We calculated the lattice parameter a and Fermi velocity of 15 crystals with the Heusler structure. The method was WC. The program was SIESTA 5.4.2. The results are collected in the table below.

```
crystal   a (Å)  mean Fermi velocity (×10⁵ m/s)
LaInCu2  6.7576                           5.401
Mg2CdAg  6.7262                          13.110
LiPdSn2  6.7246                           7.935
CuAu2Bi  6.6952                           8.093
InAg2Au  6.5982                          13.685
CuAu2Sn  6.5216                           9.465
LiMg2Pd  6.4441                           8.449
ZrInCu2  6.3548                           6.919
LiPd2Sb  6.3263                           8.003
Cu2AuSn  6.2840                          11.418
LiGa2Pd  6.1232                          10.336
MgNi2Sn  6.1231                           6.342
LiAl2Pd  6.0823                          10.867
AlNi2Mo  5.8628                           3.226
AlGaNi2  5.7550                           7.206
```

Which crystal has the largest lattice parameter a? The answer is LaInCu2, with 6.7576 Å. The smallest lattice parameter a is found for AlGaNi2, with 5.7550 Å. Does the lattice parameter a depend on the Fermi velocity here? The table gives no clear sign of it. Some crystals contain aluminium. There are 3 of them. On average, their lattice parameter a is 5.9000 Å. For the others, the average is 6.4732 Å.